The table below gives the surface energy and mean nearest-neighbour distance of 11 films that contain thorium. I calculated all values with r2SCAN in the unnamed plane-wave code.

| crystal | crystal structure | film | surface energy (J/m²) | mean nearest-neighbour distance (Å) |
|---|---|---|---|---|
| Th3Na(111) | Cu3Au type | 11.4 Å | 0.8 | 3.4139 |
| ThTl3(111) | Cu3Au type | 11.0 Å | 0.7 | 3.2854 |
| ThHg2(11-20) | P6_3/mmc | 4.8 Å | 1.0 | 3.2147 |
| ThBaTe4(110) | C2/m | 17.1 Å | 0.6 | 3.1184 |
| Th2Cu(101) | I4/mcm | 8.9 Å | 1.3 | 2.9021 |
| ThS(110) | rock salt | 4.0 Å | 1.3 | 2.8449 |
| ThGe2(001) | Cmcm | 4.0 Å | 1.0 | 2.6761 |
| ThGa4Co(110) | Cmcm | 11.9 Å | 1.4 | 2.5361 |
| ThRhSi3(100) | I4mm | 6.4 Å | 1.4 | 2.5024 |
| ThAgPO(100) | P4/nmm | 7.9 Å | 1.5 | 2.4116 |
| ThSiO4(110) | I4_1/amd | 10.1 Å | 1.3 | 1.7534 |

Where one crystal has a larger mean nearest-neighbour distance than another, its surface energy is in most cases lower. ThGa4Co(110) does not fit this tendency: its mean nearest-neighbour distance is larger than that of ThSiO4(110) (2.5361 Å against 1.7534 Å), yet its surface energy is higher (1.4 J/m² against 1.3 J/m²). At 1.5 J/m², the surface energy of ThAgPO(100) is the highest in the set. The lowest surface energy belongs to ThBaTe4(110), with 0.6 J/m².